**Calculated mean nearest-neighbour distance and net spin moment per atom for films with (001) faces**

The table below lists the mean nearest-neighbour distance and net spin moment per atom of 17 films with (001) faces, all calculated with PBE in Quantum ESPRESSO.

```
crystal,crystal structure,film,mean nearest-neighbour distance (Å),net moment per atom (μB)
Fe3Ni2(001),Immm,13.3 Å,2.45,1.88
AlCo2Ru2(001),–,"7 Å, Co at the surface",2.53,1.19
Co(001),Fd-3m,6.0 Å,2.31,1.79
V3Ni2Pt4(001),–,"13 Å, Ni at the surface",2.61,0.18
Cr3Se4(001),C2/m,5.7 Å,2.34,0.22
Fe(001),bcc,4.3 Å,2.45,2.84
FeMo2(001),Fmmm,6.4 Å,2.59,0.79
Cr3S4(001),C2/m,16.2 Å,2.32,1.21
Ni3Pt(001),C2/c,3.7 Å,2.44,0.68
Ni2Cu3(001),C2/m,4.0 Å,2.44,0.18
V3Mn2O10(001),–,"7 Å, Mn at the surface",1.85,0.60
CoPd(001),Fd-3m,5.6 Å,2.47,1.16
Mn3SbP2(001),–,"9 Å, Sb at the surface",2.35,1.06
Fe2Co(001),Fmmm,6.0 Å,2.43,2.46
VO2(001),–,"7 Å, V at the surface",1.83,0.20
Fe2Ni3(001),Immm,12.7 Å,2.47,1.51
MnS2(001),Pa-3,5.5 Å,2.24,1.00
```

Sorting the crystals by net spin moment per atom does not bring any order into the mean nearest-neighbour distance.